The density, volume per atom and formation energy of 20 crystals that contain antimony are listed below. They were computed with UPET 0.3.1, using PET-MAD-S 1.6. The mean atomic mass follows directly from the formula. No calculation is needed for it.

```
crystal,structure,density (g/cm³),volume per atom (Å³),formation energy (eV/atom),mean atomic mass (u)
BeAgSb,P6_3mc,6.63,19.9,0.195,79.5
In6BiSb,P-6m2,6.98,30.3,0.135,127.5
Cd3SbP,Pmm2,6.05,26.9,-0.030,98.0
Be2SiSnSb3As,P1,5.08,24.7,-0.038,75.6
Al2Ga2Bi2SbP,C2,5.66,28.0,-0.164,95.5
In2SbP,R3m,5.27,30.1,-0.245,95.6
Ga4Sb3As,P-43m,5.46,27.3,-0.270,89.9
AlIn2Sb2As,Imm2,5.21,30.6,-0.290,95.8
Al3GaSb3P,Cm,4.22,26.9,-0.309,68.4
AlGa3Sb2P2,P3m1,4.60,24.5,-0.343,67.7
AlGaIn2SbAs3,Pm,5.18,27.0,-0.351,84.1
AlGaSbAs,Pmm2,4.70,25.9,-0.356,73.3
Al3InSb2P2,Pmm2,4.01,25.9,-0.366,62.7
Al3Ga4Sb3As4,R3m,4.77,25.5,-0.369,73.2
Al6Sb3AsP2,P31m,3.64,25.3,-0.393,55.3
Al2SbP,Cm,3.48,24.6,-0.437,51.7
Al4SbAs3,Pmm2,3.86,24.5,-0.503,56.8
Al2InSbN4,Pm,5.37,13.4,-0.560,43.3
Ca4GaSb,R-3m,2.89,33.7,-0.711,58.6
KNa2SbI6,P4/m,3.55,45.2,-1.062,96.8
```

- The density is highest for In6BiSb, with 6.98 g/cm³. It is lowest for Ca4GaSb, with 2.89 g/cm³.
- The table shows a link between the two properties. A higher density mostly comes with a higher formation energy.
- Al2InSbN4 does not fit the pattern when set beside Al3GaSb3P. Its density is higher (5.37 g/cm³ against 4.22 g/cm³). Its formation energy is lower (-0.560 eV/atom against -0.309 eV/atom).